### Computed values: Fermi velocity and density of states near the Fermi level of crystals that contain aluminium

In this example, GPAW and r2SCAN were used to calculate the Fermi velocity and density of states near the Fermi level for 14 crystals that contain aluminium, and the results are collected in the table below. The structures used here were relaxed beforehand with a different method, PBEsol. The column with the mean atomic mass is worked out from the formula and is not an output of the calculations.

| crystal | mean atomic mass (u) | mean Fermi velocity (×10⁵ m/s) | DOS within 0.2 eV of the Fermi level (states/eV per atom) |
|---|---|---|---|
| NbMn2Al (Heusler) | 57.44 | 2.61 | 0.76 |
| TiAl (C2/m) | 37.42 | 3.67 | 0.59 |
| TiAlCoRh (P4mm) | 59.17 | 2.89 | 0.58 |
| TiAl2Cu (P4/mmm) | 41.34 | 4.91 | 0.42 |
| Al2CuPt (P-3m1) | 78.15 | 8.99 | 0.38 |
| Al2Ni (P-3m1) | 37.55 | 6.61 | 0.36 |
| Al2NiCu (P2/m) | 44.05 | 7.10 | 0.34 |
| ZnAl (WC type) | 46.18 | 15.32 | 0.34 |
| Al3Ag (Cu3Au type) | 47.20 | 13.61 | 0.32 |
| Al2Au (antifluorite) | 83.64 | 11.36 | 0.29 |
| Al2RhRu (Heusler) | 64.49 | 8.86 | 0.25 |
| AlInSi (half-Heusler) | 56.63 | 9.88 | 0.23 |
| LiAl2Pt (Heusler) | 64.00 | 10.51 | 0.23 |
| AlAu2 (I4/mmm) | 140.31 | 12.34 | 0.22 |

Among these crystals, ZnAl has the highest Fermi velocity (15.32 ×10⁵ m/s). The lowest value, 2.61 ×10⁵ m/s, is found for NbMn2Al. Next, compare Fermi velocity and density of states near the Fermi level. In this table, a higher Fermi velocity usually goes along with a lower density of states near the Fermi level. Exceptions do occur, such as ZnAl compared with AlInSi. With 15.32 ×10⁵ m/s against 9.88 ×10⁵ m/s, ZnAl has the higher Fermi velocity, but its density of states near the Fermi level (0.34 states/eV per atom) is higher than that of AlInSi (0.23 states/eV per atom). On average, the Fermi velocity is 3.82 ×10⁵ m/s for the 3 crystals that contain titanium and 9.74 ×10⁵ m/s for the remaining ones.